**Computed values for scandium vacancies in crystals that contain oxygen: gap between filled and empty levels and outward shift of the neighbours**

For 11 scandium vacancies in crystals that contain oxygen, we collect here the gap between filled and empty levels and outward shift of the neighbours as calculated with r2SCAN using the unnamed code.

| crystal | crystal structure | defect | gap between filled and empty levels (eV) | mean outward shift of neighbours (Å) |
|---|---|---|---|---|
| Sc2SeO2 | I4/mmm | Sc vacancy, cell of 44 atoms | 0.000 | 0.131 |
| ScHfTaO6 | P4_2nm | Sc vacancy, cell of 35 atoms | 0.000 | 0.155 |
| ScTaO4 | P2/c | Sc vacancy, cell of 23 atoms | 0.000 | 0.114 |
| Sc2O3 | C2/m | Sc vacancy (site 3 of 3), cell of 44 atoms | 0.000 | 0.157 |
| Sc3GaO6 | R-3 | Sc vacancy (site 1 of 2), cell of 39 atoms | 0.000 | 0.100 |
| ScAlCu2O4 | P-3m1 | Sc vacancy, cell of 31 atoms | 0.000 | 0.131 |
| SrSc2O4 | Cmcm | Sc vacancy, cell of 41 atoms | 0.000 | 0.158 |
| Sc2AlGaO6 | R3 | Sc vacancy (site 2 of 2), cell of 39 atoms | 0.179 | 0.149 |
| ScAlO3 | R3c | Sc vacancy, cell of 39 atoms | 0.217 | 0.164 |
| Sc2GaInO6 | R3 | Sc vacancy (site 2 of 2), cell of 39 atoms | 0.517 | 0.194 |
| Y2Sc4O9 | R3 | Sc vacancy (5-fold site), cell of 59 atoms | 0.750 | 0.351 |

Broadly, crystals with a larger gap between filled and empty levels also tend to have a larger outward shift of the neighbours. Still, there are departures from the trend, such as the Sc vacancy in Sc2AlGaO6 and the Sc vacancy in SrSc2O4. Here the Sc vacancy in Sc2AlGaO6 has the larger gap between filled and empty levels, at 0.179 eV against 0.000 eV, while its outward shift of the neighbours is smaller, at 0.149 Å against 0.158 Å.